Computed values: band gaps of crystals that contain scandium

This table holds calculated band gaps for 13 crystals that contain scandium. The method was LDA, run in GPAW. The geometries were not relaxed in these runs. They had been relaxed with r2SCAN before. The mean atomic mass comes from the formula alone. No calculation is needed for it. LDA usually gives band gaps below the measured values.

```
crystal        structure  mean atomic mass (u)  band gap (eV)
Y2Sc4Al3InN10       C2/m                  34.7           0.93
ScAl2InN4           P2/m                  33.7           1.75
Sc4GeO8             C2/m                  29.3           3.23
LuSc3N4            P-43m                  45.7           2.18
ScTaGa2Pt2        Pmc2_1                 125.9           0.00
ScAlGaInAs4           Pm                  69.5           0.46
YSc2In2N5           I4mm                  47.8           0.56
MgSc2S4           spinel                  34.6           1.37
ScTaZnAs            Pmmn                  91.6           0.00
Sc5Al2P7            C2/m                  35.4           0.00
Sc2AlInO6          P-6m2                  32.8           2.44
LuScAl2O6         P2_1/c                  37.0           3.00
Ba2ScNbO6         P4/mmm                  50.9           0.49
```

Split the table in two. The 4 crystals that contain oxygen average 2.29 eV in band gap. The others average 0.81 eV. The mean atomic mass tends to fall as the band gap rises. It is mostly lower where the band gap is larger. LuSc3N4 and Y2Sc4Al3InN10 break the tendency. With 2.18 eV, the band gap of LuSc3N4 is larger than the 0.93 eV of Y2Sc4Al3InN10. Its mean atomic mass, 45.7 u, is higher than the 34.7 u of Y2Sc4Al3InN10. Another counterexample is YSc2In2N5 compared with Sc5Al2P7. YSc2In2N5 has the larger band gap (0.56 eV vs. 0.00 eV). Its mean atomic mass is higher (47.8 u vs. 35.4 u).